### The density of states near the Fermi level, distance to the site's neighbours, maximum atomic spin moment and change in volume per atom of point defects in crystals that contain cobalt, as calculated

The following table holds calculated values of the density of states near the Fermi level, distance to the site's neighbours, maximum atomic spin moment and change in volume per atom for 7 point defects in crystals that contain cobalt. The calculations were done with PBE in the unnamed code.

| crystal | crystal structure | defect | DOS within 0.4 eV of the Fermi level (states/eV per atom) | mean distance to neighbours (Å) | max. spin moment of an atom (μB) | change in volume (%) |
|---|---|---|---|---|---|---|
| CoPdO2 | R-3m | Fe-doped, cell of 28 atoms | 0.423 | 1.92 | 0.962 | 0.33 |
| Co2Ni2Ru | R-3m | 12.5% Mn | 1.297 | 2.57 | 2.818 | 0.71 |
| CoNiCu2 | Cm | 16.7% Pt | 0.996 | 2.58 | 1.746 | 2.14 |
| Co2NiRh | Pmm2 | 6.25% Ru | 1.180 | 2.59 | 1.909 | 0.94 |
| Al3CoNiPt | C2/m | Ir-doped, cell of 24 atoms | 0.511 | 2.73 | 0.669 | -0.56 |
| Fe6Co6NiPt | P4mm | 16.7% Ru | 0.948 | 2.74 | 2.795 | 1.44 |
| FeCo6Pt7 | P4/mmm | 7.14% Pb | 1.147 | 2.78 | 2.993 | 1.85 |

Of all crystals listed, FeCo6Pt7 with 7.14% Pb has the largest maximum atomic spin moment, at 2.993 μB, and Ir-doped Al3CoNiPt the smallest, at 0.669 μB. A tendency can be seen for the maximum atomic spin moment to be larger where the density of states near the Fermi level is higher. This does not hold for Co2Ni2Ru with 12.5% Mn and FeCo6Pt7 with 7.14% Pb. The density of states near the Fermi level of Co2Ni2Ru with 12.5% Mn is higher (1.297 states/eV per atom against 1.147 states/eV per atom), but its maximum atomic spin moment is smaller, at 2.818 μB against 2.993 μB.